Crystals with the fluorite structure that contain silicon and their Fermi velocity and density of states near the Fermi level

For 7 crystals with the fluorite structure that contain silicon I have computed the Fermi velocity and density of states near the Fermi level with r2SCAN, using Quantum ESPRESSO. The results are collected in the table below. The geometries come from an earlier relaxation with PBE. Unlike the other columns, the mean atomic mass requires no calculation of the kind described here, since it is fixed by the formula.

| crystal | mean Fermi velocity (×10⁵ m/s) | mean atomic mass (u) | DOS within 0.2 eV of the Fermi level (states/eV per atom) |
|---|---|---|---|
| WSi2 | 4.976 | 80 | 0.74 |
| RuSi2 | 5.768 | 52 | 0.73 |
| MoSi2 | 4.696 | 51 | 0.73 |
| CoSi2 | 7.831 | 38 | 0.33 |
| NiSi2 | 7.435 | 38 | 0.28 |
| FeSi2 | 4.017 | 37 | 0.76 |
| TiSi2 | 5.509 | 35 | 0.67 |

A higher Fermi velocity goes, in most cases, with a lower density of states near the Fermi level. Consider WSi2 and MoSi2. The Fermi velocity is 4.976 ×10⁵ m/s for WSi2 and 4.696 ×10⁵ m/s for MoSi2, so WSi2 has the higher Fermi velocity. Its density of states near the Fermi level, however, is higher: 0.74 states/eV per atom, as against 0.73 states/eV per atom. The Fermi velocity ranges from 4.017 ×10⁵ m/s for FeSi2 to 7.831 ×10⁵ m/s for CoSi2.